## Computed transverse speed of sound and elastic constant C33 of selected crystals that contain gold

Listed below are the calculated transverse speed of sound and elastic constant C33 of 10 crystals that contain gold. The calculations were done with PET-OMat-S in UPET 0.3.1.

| crystal | transverse speed of sound (km/s) | C33 (GPa) |
|---|---|---|
| AlFeAu2O4 (R-3m) | 2.82 | 390.42 |
| AuRhSn2 (P-3m1) | 1.82 | 213.48 |
| ZrInFeAu (P4mm) | 1.79 | 135.97 |
| CuAuSn2 (P-6m2) | 1.60 | 130.47 |
| YAuS2 (P3m1) | 1.38 | 61.15 |
| GaIn2AuSb4 (R3m) | 1.37 | 63.50 |
| InAgAuPd (P3m1) | 1.24 | 161.76 |
| AgAuI2 (R3m) | 0.98 | 42.99 |
| Ag3AuCl4 (I4/mmm) | 0.90 | 29.37 |
| InAu2SnSb (P3m1) | 0.60 | 65.19 |

Looking down the table, one sees that the elastic constant C33 mostly follows the transverse speed of sound: crystals with a higher transverse speed of sound usually have a higher elastic constant C33. CuAuSn2 is an exception to this trend: its transverse speed of sound is higher than that of InAgAuPd (1.60 km/s against 1.24 km/s), yet its elastic constant C33 is lower (130.47 GPa against 161.76 GPa). The elastic constant C33 ranges from 29.37 GPa for Ag3AuCl4 to 390.42 GPa for AlFeAu2O4.